**Status of the elastic constant C44 and mean nearest-neighbour distance calculations for crystals of space group R-3m that contain carbon**

This report covers 20 crystals of space group R-3m that contain carbon. For each of them I calculated the elastic constant C44 and mean nearest-neighbour distance with MACE-MPA-0 in MACE, and the table gives the values.

```
crystal    C44 (GPa)  mean nearest-neighbour distance (Å)
Ga4C3           56.7                               2.0168
V5CN4          108.4                               2.0293
TiCrC2         198.1                               2.0559
Al6P2C3         36.7                               2.0950
Al6As2C3        29.0                               2.1099
Ti5C2N3        208.4                               2.1221
HfCrC2         200.6                               2.1320
Hf2V2WC5       216.5                               2.1714
NbAlC2          57.5                               2.1938
HfTiCN         182.2                               2.2144
TaNb3C2N2      170.0                               2.2294
TaNb3C4        219.5                               2.2394
Hf5CO4          89.6                               2.2511
Hf5CN4         161.0                               2.2642
ScNbC2         145.3                               2.2677
LuNbC2         149.2                               2.3036
Zr5Al2C3       100.9                               2.4397
Zr5P3C2        138.0                               2.4818
Zr5As3C2       114.9                               2.5293
Y2SeC           72.0                               2.6475
```

Among these results, Ga4C3 has the smallest mean nearest-neighbour distance (2.0168 Å) and Y2SeC the largest mean nearest-neighbour distance (2.6475 Å). As far as these results go, there is no clear link between mean nearest-neighbour distance and elastic constant C44. Although Al6As2C3 (2.1099 Å) and HfCrC2 (2.1320 Å) are nearly equal in mean nearest-neighbour distance, they differ clearly in elastic constant C44, with 29.0 GPa and 200.6 GPa respectively.